### Calculated change in volume per atom and distance to the site's neighbours of point defects in crystals that contain magnesium

This table covers 15 point defects in crystals that contain magnesium. For each, it gives the change in volume per atom and distance to the site's neighbours. We calculated them with MACE-MPA-0 in MACE 0.3.16.

| crystal | crystal structure | defect | change in volume (%) | mean distance to neighbours (Å) |
|---|---|---|---|---|
| MgCdTe2 | R3m | In-doped, −2% biaxial strain in the (0001) plane, cell of 28 atoms | 0.429 | 2.8555 |
| Mg2Zn5O7 | R3m | La-doped, cell of 42 atoms | 3.516 | 2.2757 |
| MgTe | Cmc2_1 | Bi-doped, +1.5% biaxial strain in the (10-10) plane, cell of 32 atoms | 0.931 | 2.8172 |
| MgSe | zinc blende | Sb-doped, cell of 54 atoms | 1.587 | 2.6935 |
| Mg2SiGeN4 | P2_1 | C-doped, cell of 32 atoms | 0.725 | 2.0014 |
| Mg5Zn2O7 | R-3m | 6.67% Al | 0.749 | 1.9900 |
| MgZnO2 | Pm | 12.5% N | 1.579 | 2.0018 |
| MgZnCdS3 | P3m1 | In-doped, cell of 36 atoms | -0.463 | 2.4949 |
| Mg2Zn4SeS5 | P3m1 | As-doped, cell of 36 atoms | 1.340 | 2.5092 |
| MgGa2O4 | Imma | Ti-doped, cell of 28 atoms | 1.178 | 2.0087 |
| La2MgNi2 | P4/mbm | 12.5% Zn | 1.746 | 2.5866 |
| MgCdS2 | R3m | Se-doped, cell of 28 atoms | 1.114 | 2.6280 |
| Mg2ZnO3 | I4/mmm | 10% Li, +1.6% biaxial strain in the (001) plane | -0.680 | 2.2019 |
| MgMoO4 | C2/m | P-doped, cell of 48 atoms | 3.147 | 2.1729 |
| Mg4ZnO5 | Immm | Cl-doped, cell of 50 atoms | 2.888 | 2.3786 |

We find no clear link between the change in volume per atom and the distance to the site's neighbours here. In this table, the distance to the site's neighbours of In-doped MgCdTe2 is the largest, at 2.8555 Å. That of Mg5Zn2O7 with 6.67% Al is the smallest, at 1.9900 Å. Compare Sb-doped MgSe and MgZnO2 with 12.5% N. Their change in volume per atom is almost equal, at 1.587 % and 1.579 %. Their distance to the site's neighbours differs, at 2.6935 Å and 2.0018 Å. Among these crystals, 7 contain oxygen. Their mean distance to the site's neighbours is 2.1471 Å. For the rest it is 2.5733 Å.